**Calculated ionisation energy, minimum direct gap and electron affinity of films that contain antimony**

For 16 films that contain antimony, the ionisation energy, minimum direct gap and electron affinity below were computed with LDA using CP2K. The crystal structures were relaxed beforehand with PBE.

| crystal | crystal structure | film | ionisation energy (eV) | minimum direct gap (eV) | electron affinity (eV) |
|---|---|---|---|---|---|
| Al2Ga2InSb5(11-20) | R3m | 6.7 Å | 4.9 | 0.38 | 4.76 |
| Al3Ga3Bi2SbAs3(010) | Cm | 6.4 Å | 5.0 | 0.31 | 4.76 |
| Ga6Sb3AsP2(10-10) | P31m | 12.5 Å | 4.8 | 0.51 | 4.30 |
| InSb(110) | zinc blende | 11.7 Å | 4.7 | 0.43 | 4.26 |
| Al2Ga4Sb4AsP(010) | – | 9 Å, P at the surface | 4.8 | 0.60 | 4.25 |
| AlGaInBSb4(010) | Cm | 8.5 Å | 5.0 | 0.99 | 4.18 |
| In5Sb3As2(100) | I-4m2 | 4.6 Å | 5.0 | 0.81 | 4.17 |
| Al2Ga3Sb5(11-20) | R3m | 8.8 Å | 4.8 | 0.96 | 4.14 |
| Ge2Sb2Te5(010) | Cm | 6.1 Å | 4.8 | 0.73 | 4.13 |
| KSbSe2(001) | P2/c | 6.3 Å | 5.1 | 1.01 | 4.09 |
| AlGa2Sb2As(010) | – | 9 Å, As at the surface | 4.8 | 0.74 | 4.06 |
| InAlSb2(11-20) | P3m1 | 9.1 Å | 5.1 | 1.23 | 4.06 |
| GaIn3Sb4(010) | Cm | 4.6 Å | 5.0 | 1.28 | 4.04 |
| Si15Sb2N18(0001) | – | 7 Å, Sb at the surface | 5.5 | 1.48 | 4.03 |
| Al2GaIn2Sb5(100) | Imm2 | 4.5 Å | 5.2 | 1.26 | 3.99 |
| BiSb3Te4Se2(010) | Cm | 4.2 Å | 5.3 | 1.58 | 3.77 |

Of all entries, BiSb3Te4Se2(010) has the largest minimum direct gap, at 1.58 eV, while Al3Ga3Bi2SbAs3(010) has the smallest, at 0.31 eV. The minimum direct gap mostly falls as the electron affinity rises: a larger electron affinity tends to come with a smaller minimum direct gap. Compare AlGaInBSb4(010) and Ge2Sb2Te5(010): the electron affinity is 4.18 eV against 4.13 eV, so larger for AlGaInBSb4(010), but the minimum direct gap of AlGaInBSb4(010), 0.99 eV, is larger than the 0.73 eV of Ge2Sb2Te5(010). Al2Ga3Sb5(11-20) and AlGa2Sb2As(010) form one more exception, as Al2Ga3Sb5(11-20) has the larger electron affinity of the two (4.14 eV and 4.06 eV) but a larger minimum direct gap (0.96 eV and 0.74 eV). With electron affinity 4.06 eV for AlGa2Sb2As(010) and 4.04 eV for GaIn3Sb4(010), the two are close, yet their minimum direct gaps differ clearly: 0.74 eV against 1.28 eV.